Below you will find 9 crystals that contain oxygen, together with their formation energy and maximum atomic spin moment. These numbers were calculated using VASP 6.6.1 and PBE+U. Bear in mind that the mean atomic mass needs no calculation of this kind, since it comes straight from the formula.

```
crystal     structure  formation energy (eV/atom)  mean atomic mass (u)  max. spin moment of an atom (μB)
NaTaMnO4       P4_122                       -2.74                  46.1                              4.60
Li6Mn5O10          P1                       -2.10                  22.7                              4.58
Sr3MnRuO6        R-3c                       -2.55                  46.8                              4.52
FeNi2Cu3O6       C2/m                       -1.11                  38.3                              4.21
Sr3Fe2O6       I4/mmm                       -2.55                  42.8                              4.13
Ba3Fe2O5         Immm                       -2.37                  60.4                              3.69
Ta2CoPb3O9       Cmm2                       -2.32                  79.1                              2.68
Ba2VTeO6         R-3m                       -2.48                  54.9                              2.64
Ba3InCoO6        R-3c                       -2.44                  62.0                              0.00
```

There is a tendency here: the larger the maximum atomic spin moment, the lower the mean atomic mass. It does not hold for every pair. Compared with FeNi2Cu3O6, NaTaMnO4 has the larger maximum atomic spin moment (4.60 μB against 4.21 μB), yet its mean atomic mass of 46.1 u is higher than the 38.3 u of FeNi2Cu3O6. Compare Ta2CoPb3O9 with Ba2VTeO6. Their maximum atomic spin moment is almost identical, at 2.68 μB and 2.64 μB, yet the mean atomic mass is 79.1 u for Ta2CoPb3O9 and 54.9 u for Ba2VTeO6. If we pick out the 3 crystals that contain barium, their average maximum atomic spin moment is 2.11 μB. For the others, it is 4.12 μB.